Below are volume per atom, density and formation energy of 8 crystals of 5 elements. None of the values is measured. They were computed in VASP with PBEsol.

| crystal | structure | volume per atom (Å³) | density (g/cm³) | formation energy (eV/atom) |
|---|---|---|---|---|
| BaSrHfPbO6 | F-43m | 14.678 | 8.0 | -2.616 |
| NaLaTaAlO6 | F-43m | 11.420 | 6.8 | -3.047 |
| SrCaHfNbO6 | F-43m | 13.171 | 6.2 | -3.135 |
| Ge2Sb2Te3SeS | Cm | 28.086 | 5.8 | -0.094 |
| Mg3Cd5Hg2Se8S2 | Pm | 27.016 | 5.3 | -0.689 |
| NaBeAgSnSe4 | I-4 | 24.736 | 4.8 | -0.492 |
| RbKInCuCl6 | F-43m | 24.852 | 3.4 | -1.364 |
| BaScAlB2O7 | R3 | 16.024 | 3.0 | -2.962 |

No crystal here exceeds Ge2Sb2Te3SeS in formation energy, at -0.094 eV/atom. None falls below SrCaHfNbO6, at -3.135 eV/atom. The volume per atom and the formation energy tend to rise together. Crystals with a larger volume per atom mostly have a higher formation energy. Compare SrCaHfNbO6 with NaLaTaAlO6. The volume per atom of SrCaHfNbO6 is larger, at 13.171 Å³ against 11.420 Å³. The formation energy of SrCaHfNbO6 is lower, at -3.135 eV/atom against -3.047 eV/atom. This breaks the trend. Mean formation energy: -2.940 eV/atom for the 4 crystals that contain oxygen, -0.660 eV/atom for all others.